Here we have 16 films that contain antimony. For each one the table gives the band gap, electron affinity and ionisation energy. These are calculated values, from HSE06 runs in VASP 6.6.1. Keep in mind where the structures come from. They were relaxed earlier with r2SCAN.

```
crystal            crystal structure    film  band gap (eV)  electron affinity (eV)  ionisation energy (eV)
CaZrNi2Sb2(11-20)                R3m   4.3 Å            1.0                     2.8                     3.8
GaIn2SbAs2(010)                   Cm   8.6 Å            1.6                     3.6                     5.1
Al4SbAsP2(11-20)                 R3m   6.1 Å            0.7                     4.8                     5.6
CaMg2Sb2(10-11)                P-3m1   7.1 Å            1.7                     3.5                     5.3
GeSnSb2Te5(010)                   Cm  12.4 Å            0.9                     3.9                     4.8
In2SbAs(110)                   I-42d  13.4 Å            1.1                     3.9                     5.0
In3SbAsP(100)                   Imm2  10.9 Å            1.1                     3.9                     5.0
Al3Ga2Sb5(100)                  Imm2   6.5 Å            0.6                     4.6                     5.2
B5SbAs4(11-20)                   R3m   6.9 Å            1.1                     4.5                     5.6
Al2GaInSb4(010)                   Cm  11.0 Å            1.2                     4.0                     5.1
In3Sb2As(010)                   Imm2   6.8 Å            0.9                     4.2                     5.1
InSb(11-20)                 wurtzite   4.6 Å            2.0                     3.4                     5.4
GaIn4Sb3As2(010)                  Cm   4.4 Å            1.8                     3.5                     5.3
Al3Sb2As(010)                   Imm2   6.4 Å            0.8                     4.8                     5.6
B5Sb2AsP2(11-20)                 R3m   3.4 Å            2.0                     3.9                     5.9
Al2GaSb3(11-20)                 P3m1   8.7 Å            1.4                     3.9                     5.2
```

Split the table in two. The 5 crystals that contain aluminium have a mean electron affinity of 4.4 eV. The others have a mean of 3.7 eV. A rough rule holds in this set. A larger electron affinity tends to come with a smaller band gap. Treat it as a tendency only. The trend does not hold for every pair. Compare B5Sb2AsP2(11-20) with CaZrNi2Sb2(11-20). The electron affinity of B5Sb2AsP2(11-20) is 3.9 eV, that of CaZrNi2Sb2(11-20) is 2.8 eV. But the band gap of B5Sb2AsP2(11-20) is larger, at 2.0 eV against 1.0 eV.